Table of band gaps, calculated with rSCAN in Quantum ESPRESSO 7.5, covering 14 crystals that contain oxygen. Structures were relaxed beforehand with r2SCAN. The mean atomic mass is not a calculated result but follows from the formula.

| crystal | mean atomic mass (u) | band gap (eV) |
|---|---|---|
| MnCO3 (R-3c) | 23.0 | 3.39 |
| YOF (P4/nmm) | 41.3 | 5.46 |
| NbO2 (I4_1/a) | 41.6 | 0.48 |
| CsRb3Na2O6 (Pmm2) | 44.3 | 1.14 |
| KLaHfTiO6 (F-43m) | 50.0 | 2.83 |
| RbO (P-62m) | 50.7 | 2.34 |
| KAgO (I4/mmm) | 54.3 | 1.82 |
| LaY2TaO7 (Cmcm) | 55.4 | 3.80 |
| YTaO4 (Cmmm) | 55.6 | 2.87 |
| WO3 (P4/nmm) | 58.0 | 0.57 |
| BaSrZrHfO6 (P4/mmm) | 59.1 | 3.89 |
| Ba2HfTiO6 (P4/mmm) | 59.7 | 2.80 |
| CsRbO2 (Pmmn) | 62.6 | 2.13 |
| Cs3CuO (P6_3/mmc) | 95.7 | 1.70 |

The band gap does not follow the mean atomic mass in any obvious way across these crystals.